Comparing maximum zone-centre phonon frequency without LO shift, minimum optical phonon frequency and effective electron mass across crystals of space group P6_3

This table lists the maximum zone-centre phonon frequency without LO shift, minimum optical phonon frequency and effective electron mass of 7 crystals of space group P6_3. The values were calculated with PBEsol in VASP 6.6.1.

```
crystal  max. phonon at Γ, no LO shift (cm⁻¹)  min. optical phonon at Γ (cm⁻¹)  electron mass (mₑ)
LiSe3I                                    456                               20                0.60
LiIO3                                     777                              112                0.75
KGaSnO4                                   885                              -94                0.37
KGaGeO4                                   940                              -72                0.39
KGaSiO4                                  1079                              -28                0.46
KAlSiO4                                  1100                               57                0.48
LuH3O3                                   3605                              111                0.47
```

In most cases, a higher minimum optical phonon frequency goes with a larger effective electron mass. Comparing LuH3O3 and LiSe3I shows an exception. The minimum optical phonon frequency is higher for LuH3O3 (111 cm⁻¹) than for LiSe3I (20 cm⁻¹). The effective electron mass, however, is smaller for LuH3O3 (0.47 mₑ) than for LiSe3I (0.60 mₑ). A similar minimum optical phonon frequency does not mean a similar effective electron mass. LiIO3 and LuH3O3 show this with a minimum optical phonon frequency of 112 cm⁻¹ and 111 cm⁻¹, but an effective electron mass of 0.75 mₑ and 0.47 mₑ. We wrote imaginary phonon frequencies as negative numbers in the table. Any negative value therefore shows an instability. The structure is then not stable in this form.